## Calculated volume per atom, minimum optical phonon frequency, formation energy and density of crystals of space group R3m that contain oxygen

This table gives calculated values, not measured ones: the volume per atom, minimum optical phonon frequency, formation energy and density of 17 crystals of space group R3m that contain oxygen, obtained with MACE-MPA-0 in MACE 0.3.16.

```
crystal      volume per atom (Å³)  min. optical phonon at Γ (cm⁻¹)  formation energy (eV/atom)  density (g/cm³)
YAlO3                        10.3                               37                       -3.34             5.29
BaCaTi2O6                    12.7                             -121                       -3.22             4.82
ZrHfSn2O6                    15.2                               61                       -2.64             6.59
Si3SnO8                      19.8                             -210                       -2.50             2.32
Mg3GaInO6                    12.2                               59                       -2.38             4.37
MgScGa3CdO8                  11.7                              116                       -2.29             5.24
Mg4Zn3O7                      9.9                               67                       -2.23             4.87
Si2GeSnO8                    20.9                             -187                       -2.20             2.48
Mg2Zn5O7                     12.4                               46                       -1.91             4.68
Al2Cd3O6                     12.9                               22                       -1.87             5.70
ZrRuPb2O6                    13.9                              -96                       -1.85             8.40
ZnO                          12.4                               57                       -1.57             5.44
Zn6CdO7                      13.0                               34                       -1.49             5.62
Ga2Cd3O6                     13.8                               27                       -1.43             6.27
Zn5Cd2O7                     13.6                               29                       -1.41             5.78
In2Cd3O6                     15.6                               35                       -1.38             6.41
Na2Nb2Te3O3                  21.5                              -73                       -1.32             5.11
```

Crystals with a larger volume per atom mostly have a lower minimum optical phonon frequency. In2Cd3O6 departs from this tendency: its volume per atom is larger than that of BaCaTi2O6 (15.6 Å³ against 12.7 Å³), yet its minimum optical phonon frequency is higher (35 cm⁻¹ against -121 cm⁻¹). Averaged over the 3 crystals that contain tin, the minimum optical phonon frequency is -112 cm⁻¹, compared with 17 cm⁻¹ for the rest.

Where the table shows a negative phonon frequency, the calculation has produced an imaginary frequency. This tells us that the structure is unstable in its present form.